# The band gaps of crystals that contain fluorine from calculation

Below are the band gaps of 12 crystals that contain fluorine, obtained from LDA calculations in FLEUR. Before these calculations, the geometries were relaxed with r2SCAN. The column of mean atomic mass is fixed by the composition and does not depend on the calculations.

| crystal | mean atomic mass (u) | band gap (eV) |
|---|---|---|
| CaHgBiF (P4/nmm) | 117.2 | 0.0 |
| PbF2 (P4_12_12) | 81.7 | 4.1 |
| SrCuTeF (P4/nmm) | 74.4 | 1.4 |
| BaSnF6 (R-3) | 46.3 | 5.2 |
| Sn2OF5 (C2/m) | 43.6 | 2.0 |
| MgZn3F8 (Immm) | 31.0 | 3.9 |
| CaZnF4 (P4/mmm) | 30.2 | 4.1 |
| MgZnF4 (I4_1md) | 27.6 | 4.5 |
| CaF2 (Pnma) | 26.0 | 7.4 |
| CaF2 (fluorite) | 26.0 | 7.0 |
| CaSiF6 (Fm-3m) | 22.8 | 7.2 |
| LiF (rock salt) | 13.0 | 9.1 |

Ordered by band gap, the crystals fall roughly into the reverse order of mean atomic mass. Compared with Sn2OF5, PbF2 has a larger band gap (4.1 eV against 2.0 eV) but a higher mean atomic mass (81.7 u against 43.6 u), contrary to the trend.